### Substitution energy and distance to the site's neighbours of lanthanum-doped crystals: calculated values

The table lists the substitution energy and distance to the site's neighbours of 14 lanthanum-doped crystals, as calculated with MACE-MPA-0 in MACE 0.3.16.

| crystal | crystal structure | defect | substitution energy (eV) | mean distance to neighbours (Å) |
|---|---|---|---|---|
| CaIn2O4 | spinel | La-doped, cell of 28 atoms | -0.933 | 2.30 |
| MgZn2O3 | Cm | La-doped, cell of 36 atoms | -0.174 | 2.28 |
| YB6 | Pm-3m | La-doped, cell of 56 atoms | -1.090 | 3.04 |
| CaNbPd6 | P4/mmm | La-doped, cell of 32 atoms | -0.768 | 2.97 |
| Sr2TiNbO6 | I4/m | La-doped, cell of 30 atoms | -0.215 | 2.81 |
| Zn2CdO3 | P3m1 | La-doped, cell of 24 atoms | -4.281 | 2.27 |
| CeB6 | Pm-3m | La-doped, cell of 28 atoms | -0.196 | 3.04 |
| Hf3TiO8 | I-42m | La-doped, cell of 24 atoms | 2.313 | 2.46 |
| SrCd2As2 | P-3m1 | La-doped, +1.2% biaxial strain in the (0001) plane, cell of 30 atoms | -0.189 | 3.12 |
| BaNi2P4 | I4/mmm | La-doped, cell of 28 atoms | -0.253 | 3.51 |
| Th5Bi3 | P6_3/mcm | La-doped, cell of 32 atoms | -0.311 | 3.35 |
| CaSi2 | R-3m | La-doped, cell of 24 atoms | -0.393 | 3.08 |
| YScCo4B4 | P4/mmm | La-doped, cell of 40 atoms | 0.876 | 2.94 |
| YGa3 | Cu3Au type | La-doped, cell of 32 atoms | 0.258 | 3.09 |

The substitution energy ranges from -4.281 eV for La-doped Zn2CdO3 to 2.313 eV for La-doped Hf3TiO8. No clear relation between the distance to the site's neighbours and the substitution energy is seen in this table. A clear difference in substitution energy is found between La-doped CaIn2O4 (-0.933 eV) and La-doped Zn2CdO3 (-4.281 eV), despite a nearly identical distance to the site's neighbours of 2.30 Å and 2.27 Å. The defects are taken as neutral, and their energies refer to atoms exchanged with the pure elements.